A table of substitution energy and distance to the site's neighbours for iridium-doped crystals

Calculations with r2SCAN in VASP provide the substitution energy and distance to the site's neighbours of the 11 iridium-doped crystals gathered in the table below.

| crystal | crystal structure | defect | substitution energy (eV) | mean distance to neighbours (Å) |
|---|---|---|---|---|
| NiRuGe2 | Pmn2_1 | Ir-doped, cell of 32 atoms | 0.02 | 2.50 |
| InCuSe2 | I-42d | Ir-doped, cell of 32 atoms | 2.86 | 2.42 |
| AlFeCo2 | Heusler | Ir-doped, cell of 32 atoms | −0.58 | 2.52 |
| Al3NiPt | P3m1 | Ir-doped, cell of 30 atoms | 0.35 | 2.61 |
| TaC | rock salt | Ir-doped, cell of 32 atoms | 4.50 | 2.23 |
| Ti | hcp | Ir-doped, cell of 36 atoms | −1.24 | 2.86 |
| TaInO4 | P2/c | Ir-doped, cell of 24 atoms | 9.21 | 1.99 |
| Cu2ZnSnSe4 | I-42m | Ir-doped, cell of 32 atoms | 2.04 | 2.40 |
| PtN2 | Pa-3 | Ir-doped, cell of 24 atoms | 0.28 | 2.07 |
| InP | zinc blende | Ir-doped, cell of 32 atoms | 1.89 | 2.29 |
| Rh | fcc | Ir-doped, cell of 27 atoms | −0.10 | 2.69 |

The substitution energy broadly moves against the distance to the site's neighbours, so that crystals whose distance to the site's neighbours is larger tend to have a substitution energy that is lower. The tendency does not hold everywhere. Compared with Ir-doped PtN2, Ir-doped InCuSe2 has the larger distance to the site's neighbours (2.42 Å against 2.07 Å) but a substitution energy that is higher, 2.86 eV against 0.28 eV. Another departure occurs between Ir-doped Al3NiPt and Ir-doped NiRuGe2. Here Ir-doped Al3NiPt combines the larger distance to the site's neighbours, 2.61 Å as against 2.50 Å, with a substitution energy of 0.35 eV that is higher than that of Ir-doped NiRuGe2 (0.02 eV).

Throughout, the defects carry no charge, and their energies are referred to the pure elements as the source and sink of atoms.